## Computed bulk modulus, Poisson's ratio, Grüneisen parameter and linear thermal expansion coefficient at 300 K for crystals that contain oxygen

For each of 15 crystals that contain oxygen, the table shows the bulk modulus, Poisson's ratio, Grüneisen parameter and linear thermal expansion coefficient at 300 K. These are calculated values (PBEsol, VASP 6.6.1).

```
crystal            bulk modulus (GPa)  Poisson's ratio  Grüneisen parameter at 300 K  linear thermal expansion at 300 K (×10⁻⁶/K)
BiPO4 (I4_1/a)                  149.9             0.40                          1.80                                         9.98
Zn4SeO3 (P-43m)                 114.0             0.37                          0.83                                         6.13
AlIn2Cu3O6 (C2/m)               149.2             0.35                          0.75                                         4.65
YVO4 (I4_1/amd)                 138.2             0.34                          0.67                                         3.83
LuVO4 (I4_1/amd)                147.1             0.33                          0.69                                         3.86
CoPdO2 (R-3m)                   233.3             0.33                          1.42                                         6.20
BaWO4 (I4_1/a)                   63.1             0.32                          1.14                                        11.96
Bi2SO2 (P-3m1)                  106.8             0.32                          2.55                                        16.51
BaSrMo2O8 (I-4)                  67.2             0.31                          1.24                                        12.97
HfSiO4 (I4_1/a)                 256.9             0.30                          1.12                                         4.23
Hf3GeO8 (Immm)                  223.6             0.30                          0.87                                         3.55
Na2HgO2 (I4/mmm)                 47.3             0.29                          1.50                                        26.57
BaZrO3 (I4/mcm)                 156.9             0.29                          1.77                                         8.94
NaIO4 (I4_1/a)                   31.4             0.28                          1.44                                        36.13
RuSiO4 (I4_1md)                 288.7             0.28                          1.20                                         4.18
```

- The highest bulk modulus belongs to RuSiO4 (288.7 GPa), the lowest bulk modulus to NaIO4 (31.4 GPa).
- On the whole, the linear thermal expansion coefficient at 300 K drops as the bulk modulus rises, though not in every case.
- CoPdO2 and YVO4 go against this. CoPdO2 has the higher bulk modulus (233.3 GPa against 138.2 GPa), yet its linear thermal expansion coefficient at 300 K is larger (6.20 ×10⁻⁶/K against 3.83 ×10⁻⁶/K).